## The electron affinity, ionisation energy and band gap of sheets that contain sulfur

This section turns to 10 sheets that contain sulfur, whose electron affinity, ionisation energy and band gap were computed with HSE06@PBE as implemented in GPAW and are listed in the table that follows. Before these calculations were carried out, the crystal structures had been relaxed with a different method, PBEsol.

| crystal | electron affinity (eV) | ionisation energy (eV) | band gap (eV) |
|---|---|---|---|
| BiSbTeS2 | 4.6 | 6.295 | 1.7 |
| GeSnSe2S2 | 5.4 | 6.435 | 1.0 |
| BeAl2S4 | 3.0 | 5.763 | 2.8 |
| GeSnS4 | 5.3 | 7.033 | 1.7 |
| Hf3Se5S | 5.2 | 6.883 | 1.7 |
| Ga3Tl3Se4S2 | 4.3 | 6.305 | 2.0 |
| ZnAl2S4 | 3.2 | 5.801 | 2.6 |
| Ga3Se2S | 3.3 | 6.421 | 3.1 |
| HfSn3Se3S5 | 5.5 | 6.688 | 1.2 |
| Bi6Te6SeS2 | 4.3 | 5.749 | 1.5 |

The electron affinity and the band gap tend to run in opposite directions here: a larger electron affinity usually goes together with a smaller band gap. GeSnS4 runs against this tendency: its electron affinity of 5.3 eV is larger than that of Bi6Te6SeS2 (4.3 eV), yet its band gap, 1.7 eV, is larger than the 1.5 eV found for Bi6Te6SeS2. For the 3 crystals that contain tin, the band gap averages 1.3 eV, whereas for the remaining crystals it averages 2.2 eV.